Listed below are 7 films with (110) faces together with their electron affinity, band gap and ionisation energy. Each value comes from a calculation with PBEsol in VASP 6.6.1. Structural relaxation was done in advance with r2SCAN, and these calculations start from the relaxed structures.

| crystal | crystal structure | film | electron affinity (eV) | band gap (eV) | ionisation energy (eV) |
|---|---|---|---|---|---|
| MgO(110) | rock salt | 19.3 Å | 2.466 | 2.2 | 4.68 |
| NbN(110) | I4_1md | 17.5 Å | 2.708 | 0.3 | 2.96 |
| SiGe(110) | zinc blende | 15.9 Å, H-capped | 3.603 | 0.8 | 4.36 |
| Pb7SeS6(110) | C2/m | 8.3 Å | 3.607 | 1.1 | 4.74 |
| ZrCoBi(110) | half-Heusler | 4.4 Å | 3.798 | 0.2 | 3.96 |
| AgGaS2(110) | I-42d | 8.2 Å | 4.261 | 1.7 | 6.00 |
| InSb(110) | zinc blende | 7.0 Å | 4.414 | 0.2 | 4.64 |

The band gap and the ionisation energy mostly move in the same direction. A crystal with a larger band gap usually also has a higher ionisation energy. One exception: NbN(110) has a larger band gap than InSb(110) (0.3 eV against 0.2 eV), while the ionisation energy of NbN(110) is lower (2.96 eV against 4.64 eV).